Crystals of two elements, calculated volume per atom and density

For 11 crystals of two elements we calculated the volume per atom and density with PBEsol+D3(BJ) in GPAW 26.7.0. The values are set out in the following table. Mean atomic mass is included for reference. It is set by the formula and is not a calculated quantity.

```
crystal     structure  volume per atom (Å³)  mean atomic mass (u)  density (g/cm³)
PtS          P4_2/mmc                  17.9                113.57            10.56
SiO2           rutile                   7.8                 20.03             4.24
Au3Pd      Cu3Au type                  16.1                174.33            18.04
NiO         rock salt                   8.8                 37.35             7.06
Li2Se    antifluorite                  16.5                 30.95             3.11
PtMo          WC type                  14.6                145.52            16.61
Mo3Si           Pm-3n                  14.0                 78.98             9.36
Ti3Sn           Fm-3m                  16.4                 65.58             6.62
BiO               R3m                  20.3                112.49             9.18
SbAs              R3m                  23.7                 98.34             6.90
HgTe             Cmcm                  25.6                164.09            10.63
```

On the whole, crystals with a higher density also have a higher mean atomic mass. SiO2 and Li2Se are an exception: the density of SiO2 is higher (4.24 g/cm³ against 3.11 g/cm³), but its mean atomic mass of 20.03 u is lower than that of Li2Se (30.95 u). Li2Se has heavier atoms than SiO2 yet the lower density. This is due to its larger volume per atom, 16.5 Å³ as opposed to 7.8 Å³. At the top of the range for density is Au3Pd, with 18.04 g/cm³. At the bottom is Li2Se, with 3.11 g/cm³.